This page gives calculated minimum direct gap, volume per atom and formation energy for 11 crystals that contain nitrogen. The calculations were done in CP2K 2026.2 at the PBE level. The mean atomic mass is simply derived from the formula, so it does not depend on the calculations.

| crystal | mean atomic mass (u) | minimum direct gap (eV) | volume per atom (Å³) | formation energy (eV/atom) |
|---|---|---|---|---|
| AlB2N3 (R3) | 15.1 | 5.33 | 7.504 | -1.00 |
| ScAl2BN4 (P-42m) | 20.7 | 2.70 | 10.251 | -1.08 |
| YAl2InN4 (P2/m) | 39.2 | 1.22 | 11.213 | -0.83 |
| YGa3InN5 (Imm2) | 48.3 | 0.54 | 11.609 | -0.22 |
| NaTaN2 (R-3m) | 58.0 | 2.05 | 12.067 | -0.99 |
| ZnAl2SnN4 (Pm) | 36.8 | 0.84 | 12.341 | -0.60 |
| Sc3BN4 (P3m1) | 25.2 | 2.13 | 12.696 | -1.21 |
| Y2AlN3 (P-3m1) | 41.1 | 1.49 | 12.740 | -1.42 |
| YScInN3 (I4mm) | 48.5 | 0.67 | 13.271 | -1.11 |
| NaHfCuN2 (P-4m2) | 58.6 | 0.86 | 15.576 | -0.68 |
| TiCdSbN (P3m1) | 74.0 | 0.80 | 23.634 | -0.08 |

In terms of volume per atom, AlB2N3 sits at the low end with 7.504 Å³ and TiCdSbN at the high end with 23.634 Å³. On the whole, the volume per atom and the mean atomic mass go up together: a larger volume per atom tends to come with a higher mean atomic mass.

Sc3BN4 and YGa3InN5 do not follow this. The volume per atom of Sc3BN4 is larger (12.696 Å³ versus 11.609 Å³), but its mean atomic mass of 25.2 u is lower than the 48.3 u of YGa3InN5. Y2AlN3 and NaTaN2 are a further case. With a volume per atom of 12.740 Å³ against 12.067 Å³, Y2AlN3 has the larger volume per atom, and still its mean atomic mass is lower: 41.1 u for Y2AlN3, 58.0 u for NaTaN2. If we split the table, the 5 crystals that contain aluminium average 10.810 Å³ in volume per atom, and the remaining ones 14.809 Å³.